For 6 crystals of space group Cm I give here the minimum direct gaps. The values come from my own calculations with rev-vdW-DF2, run in Quantum ESPRESSO. Before these calculations I relaxed the crystal structures with a different method, r2SCAN. I did not calculate the mean atomic mass: it follows from the formula alone.

| crystal | mean atomic mass (u) | minimum direct gap (eV) |
|---|---|---|
| Mg2TeS | 52.1 | 2.51 |
| Zn2SeS | 60.4 | 1.49 |
| Zn2TeS | 72.6 | 1.26 |
| Zn2Cd2TeSe3 | 90.0 | 0.21 |
| Cd2TeS | 96.1 | 0.60 |
| Pb2TeS | 143.5 | 0.79 |

I see a general tendency for the mean atomic mass to be lower in crystals whose minimum direct gap is larger. Compare Pb2TeS and Zn2Cd2TeSe3. Although the minimum direct gap of Pb2TeS (0.79 eV) is larger than that of Zn2Cd2TeSe3 (0.21 eV), the mean atomic mass of Pb2TeS (143.5 u) is higher than that of Zn2Cd2TeSe3 (90.0 u). The largest minimum direct gap in the table belongs to Mg2TeS (2.51 eV), the smallest to Zn2Cd2TeSe3 (0.21 eV).